Table of density and formation energy for a set of crystals that contain niobium

Using SIESTA with PBEsol, we computed the density and formation energy for a set of 17 crystals that contain niobium, listed in the table that follows. One column, the mean atomic mass, is simply worked out from the formula rather than calculated.

```
crystal             density (g/cm³)  formation energy (eV/atom)  mean atomic mass (u)
HfNbO4 (I4_1/amd)               8.9                       -3.15                 55.90
Li2TaNbO6 (P4/m)                5.6                       -2.68                 38.37
Nb2VWO8 (Cmm2)                  6.8                       -2.60                 45.72
Hf7NbN8 (C2/m)                 13.3                       -2.07                 90.90
TiNbN2 (I4_1/amd)               7.0                       -1.80                 42.20
Hf2Nb2N3 (R3m)                 11.1                       -1.44                 83.54
ZrTiNb2Si4 (Pm)                 5.8                       -0.79                 54.66
NbPd3 (I4/mmm)                 11.4                       -0.47                103.04
Nb5Te4 (I4/m)                   8.3                       -0.36                108.33
Ta4Nb4P3C5 (Cm)                 9.9                       -0.36                 78.03
YNbV5Sn6 (Cmm2)                 7.8                       -0.27                 88.37
Nb3AlCo8 (C2/m)                 9.0                       -0.26                 64.76
TiNbAl4Cu2 (P-4m2)              5.3                       -0.19                 46.97
TaNbC2 (P-6)                   10.3                       -0.15                 74.47
NbAu3 (P4/mmm)                 16.5                       -0.13                170.95
TaNbSb2 (C2)                   10.3                       -0.05                129.34
Nb2Si3C5 (R3m)                  4.6                       -0.01                 33.01
```

Among these crystals, NbAu3 has the highest density, at 16.5 g/cm³, while Nb2Si3C5 has the lowest density, at 4.6 g/cm³. The density and the mean atomic mass follow each other fairly well. A higher density usually means a higher mean atomic mass. Not every crystal fits, though. TaNbC2 has a density of 10.3 g/cm³ against 8.3 g/cm³ for Nb5Te4, but its mean atomic mass, at 74.47 u, is lower than the 108.33 u of Nb5Te4. Nb5Te4 is the less dense of the two even though its atoms are heavier. The reason is that they take up more room, with a volume per atom of 21.709 Å³ against 12.004 Å³ for TaNbC2.